Computed bulk modulus, density, minimum optical phonon frequency and mean nearest-neighbour distance in crystals that contain scandium

Below are 8 crystals that contain scandium. Their bulk modulus, density, minimum optical phonon frequency and mean nearest-neighbour distance come from MACE-MPA-0 calculations run in MACE.

```
crystal    structure  bulk modulus (GPa)  density (g/cm³)  min. optical phonon at Γ (cm⁻¹)  mean nearest-neighbour distance (Å)
Sc2AlGa         Cmmm                75.6              4.0                           -74.31                               2.9625
ScBSb2            Cm                42.4              5.7                            40.93                               2.3555
Sc2ZrPbO6     Pmn2_1               145.9              6.2                            67.55                               2.1407
ScVGe4          F222               118.5              6.6                            73.15                               2.6816
ScTaO4         I-4m2               165.1              5.9                            93.33                               2.0061
HoScSb2         R-3m                63.5              6.9                            99.86                               2.9893
ScVAl2          Pmmm               102.9              3.7                           114.08                               2.7205
Sc3AlO6          R-3               178.7              3.9                           151.61                               2.0010
```

No crystal here has a bulk modulus above that of Sc3AlO6, which is 178.7 GPa, and none has one below that of ScBSb2, which is 42.4 GPa. On the whole, the bulk modulus falls as the mean nearest-neighbour distance rises: where the mean nearest-neighbour distance is larger, the bulk modulus tends to be lower. One case against the tendency: Sc2AlGa has a mean nearest-neighbour distance of 2.9625 Å and ScBSb2 one of 2.3555 Å, but the bulk modulus of Sc2AlGa (75.6 GPa) is higher than that of ScBSb2 (42.4 GPa). The 3 crystals that contain oxygen have a mean bulk modulus of 163.2 GPa, the others one of 80.6 GPa. Negative entries in the phonon table are the usual way of writing imaginary frequencies. An imaginary frequency means the structure, as given, is not stable.